## Crystals that contain barium: band gaps

The table below lists the band gaps of 7 crystals that contain barium, calculated with PBE in VASP. The structures used here come from an earlier relaxation with PBEsol, a different method. You can get the mean atomic mass from the formula alone, without any calculation of the crystal. These calculations say nothing about whether each crystal can actually be made. Some exist only on paper.

| crystal | structure | mean atomic mass (u) | band gap (eV) |
|---|---|---|---|
| BaNi2As2 | C2/m | 80.9 | 0.000 |
| Ba2SnPbO6 | Fm-3m | 69.7 | 0.000 |
| BaSrIrO4 | I4mm | 68.7 | 0.000 |
| Ba2ZrHfO6 | P4/mmm | 64.0 | 3.315 |
| Ba3SrSn4O12 | Pmm2 | 58.3 | 1.316 |
| Ba2TiSnO6 | Fm-3m | 53.7 | 2.976 |
| BaCaTi2O6 | Pm | 36.9 | 2.165 |

As a rule, the larger the band gap, the lower the mean atomic mass, though not without exceptions. An exception is Ba2ZrHfO6: its band gap is larger than that of BaCaTi2O6 (3.315 eV against 2.165 eV), yet its mean atomic mass is higher (64.0 u against 36.9 u).